This brief covers 10 crystals of space group Amm2. The minimum direct gaps in the table come from my PBE calculations in ABINIT 10.8.3. Unlike the other columns, the mean atomic mass follows from the formula alone.

| crystal | minimum direct gap (eV) | mean atomic mass (u) |
|---|---|---|
| KScZr2O6 | 3.69 | 36.2 |
| MgZn3S4 | 2.17 | 43.6 |
| Ba3ZrTi2O9 | 2.61 | 49.5 |
| CsPbF3 | 3.12 | 79.4 |
| RbLiTa2O6 | 2.89 | 55.0 |
| MgHg3S4 | 0.15 | 94.3 |
| PbZrO3 | 2.92 | 69.3 |
| Ga3InN4 | 0.64 | 47.5 |
| MgCd3S4 | 1.46 | 61.2 |
| Zn3CdO4 | 0.23 | 46.6 |

The largest minimum direct gap in the table belongs to KScZr2O6, at 3.69 eV, and the smallest to MgHg3S4, at 0.15 eV. Across this table, knowing the minimum direct gap says little about the mean atomic mass.

The series MgZn3S4 2.17 eV, MgCd3S4 1.46 eV, MgHg3S4 0.15 eV varies a single element down its group. The minimum direct gap falls throughout. The crystals that contain zirconium, 3 in number, average 3.07 eV in minimum direct gap, while the rest average 1.52 eV.